## Calculated distance to the site's neighbours and change in volume per atom for point defects in crystals that contain cobalt

Below are the distance to the site's neighbours and change in volume per atom of 12 point defects in crystals that contain cobalt. All values were calculated with MACE-MPA-0 using MACE.

\begin{tabular}{lrrrr}
\hline
crystal & crystal structure & defect & mean distance to neighbours (Å) & change in volume (\%) \\
\hline
CoSi2 & fluorite & Sn-doped, cell of 24 atoms & 2.67 & 6.81 \\
Co3Cu2 & P-3m1 & 16.7\% Ru & 2.57 & 3.67 \\
Ti2NbAlCo8 & Pmm2 & Pt-doped, cell of 24 atoms & 2.52 & 2.30 \\
CoNiRu & P3m1 & 11.1\% Au & 2.66 & 1.32 \\
Co & fcc & 6.25\% Mn & 2.52 & 0.93 \\
CoTe2 & Pnnm & Ni-doped, cell of 24 atoms & 2.62 & 0.71 \\
Al6CoRh2Ru3 & Cmmm & Pt-doped, cell of 48 atoms & 2.66 & 0.67 \\
Fe3Co3Si2 & R3m & 12.5\% As & 2.46 & 0.66 \\
ZrCoBi & half-Heusler & 6.25\% Fe & 2.67 & 0.01 \\
FeCoPd2 & Pmmm & Cu-doped, cell of 32 atoms & 2.70 & -0.14 \\
CoBi3 & Pnma & 4.17\% In & 2.72 & -0.26 \\
Mg4CoO5 & R-3m & 20\% N & 2.10 & -2.29 \\
\hline
\end{tabular}

We see no clear relation between the distance to the site's neighbours and the change in volume per atom in this table. Of the crystals in the table, CoBi3 with 4.17% In has the largest distance to the site's neighbours, at 2.72 Å, and Mg4CoO5 with 20% N the smallest, at 2.10 Å. Compare Sn-doped CoSi2 and CoNiRu with 11.1% Au. Their distance to the site's neighbours values, 2.67 Å and 2.66 Å, are nearly equal, whereas their change in volume per atom values, 6.81 % and 1.32 %, are clearly apart.